**Crystals that contain silver: formation energy and band gap**

We ran r2SCAN calculations in GPAW 26.7.0 for 10 crystals that contain silver. The table shows the resulting formation energy and band gap. The mean atomic mass is not a calculated result. It follows from the formula.

```json
[
  {"crystal": "LiScAg2Cl6", "structure": "Fm-3m", "mean atomic mass (u)": 48, "formation energy (eV/atom)": -1.4311, "band gap (eV)": 2.20},
  {"crystal": "K2TaAgS4", "structure": "Fddd", "mean atomic mass (u)": 62, "formation energy (eV/atom)": -1.2289, "band gap (eV)": 2.76},
  {"crystal": "NaAgO", "structure": "half-Heusler", "mean atomic mass (u)": 49, "formation energy (eV/atom)": -0.5994, "band gap (eV)": 0.00},
  {"crystal": "Na2Ag4S3", "structure": "C2/m", "mean atomic mass (u)": 64, "formation energy (eV/atom)": -0.5263, "band gap (eV)": 0.15},
  {"crystal": "K4Ag2AsP", "structure": "C2/m", "mean atomic mass (u)": 60, "formation energy (eV/atom)": -0.4771, "band gap (eV)": 1.46},
  {"crystal": "ZrAgGe2", "structure": "P4/nmm", "mean atomic mass (u)": 86, "formation energy (eV/atom)": -0.3971, "band gap (eV)": 0.00},
  {"crystal": "Ag3AsSe3", "structure": "R3c", "mean atomic mass (u)": 91, "formation energy (eV/atom)": -0.1313, "band gap (eV)": 0.98},
  {"crystal": "NaAlAg3", "structure": "P6/mmm", "mean atomic mass (u)": 75, "formation energy (eV/atom)": -0.0328, "band gap (eV)": 0.00},
  {"crystal": "In5Ag4Au2Sn", "structure": "Cm", "mean atomic mass (u)": 127, "formation energy (eV/atom)": -0.0296, "band gap (eV)": 0.00},
  {"crystal": "InNiAg", "structure": "P3m1", "mean atomic mass (u)": 94, "formation energy (eV/atom)": 0.0229, "band gap (eV)": 0.00}
]
```

Among the entries, 3 contain sodium. Their band gap averages 0.05 eV, while the other crystals average 1.06 eV. In this table, the formation energy tends to drop as the band gap rises. Ag3AsSe3 and NaAgO go against this tendency. Ag3AsSe3 has the larger band gap (0.98 eV against 0.00 eV), but its formation energy is higher (-0.1313 eV/atom against -0.5994 eV/atom).

Whether each of these crystals can be made is an open question here. These calculations do not answer it. Some have never been made.